## Crystals of space group Imma and their maximum atomic spin moment, volume per atom and formation energy

Here we compare 8 crystals of space group Imma. For each, the table gives the maximum atomic spin moment, volume per atom and formation energy. These were calculated with PBE+U, using VASP.

| crystal | max. spin moment of an atom (μB) | volume per atom (Å³) | formation energy (eV/atom) |
|---|---|---|---|
| MnGaFeO4 | 4.5 | 11.39 | -2.02 |
| CrFe2O4 | 4.3 | 11.20 | -1.92 |
| Ba2AlFeO5 | 4.2 | 14.60 | -2.84 |
| TiCrAg2O4 | 3.8 | 12.67 | -1.69 |
| CsGaCoF6 | 2.8 | 16.11 | -2.85 |
| CsTlCoF6 | 2.8 | 18.89 | -2.46 |
| CsVZnF6 | 1.9 | 16.75 | -3.05 |
| RbNaVF6 | 1.0 | 16.57 | -3.06 |

A larger maximum atomic spin moment usually means a higher formation energy in this table. The link is a tendency, not an exact one. MnGaFeO4 and TiCrAg2O4 do not fit the tendency. MnGaFeO4 has a larger maximum atomic spin moment (4.5 μB, against 3.8 μB for TiCrAg2O4). Its formation energy is lower all the same (-2.02 eV/atom, against -1.69 eV/atom). The range of the formation energy runs from -3.06 eV/atom for RbNaVF6 to -1.69 eV/atom for TiCrAg2O4. Split the table into two groups. The 4 crystals that contain oxygen average -2.12 eV/atom in formation energy. The rest average -2.85 eV/atom.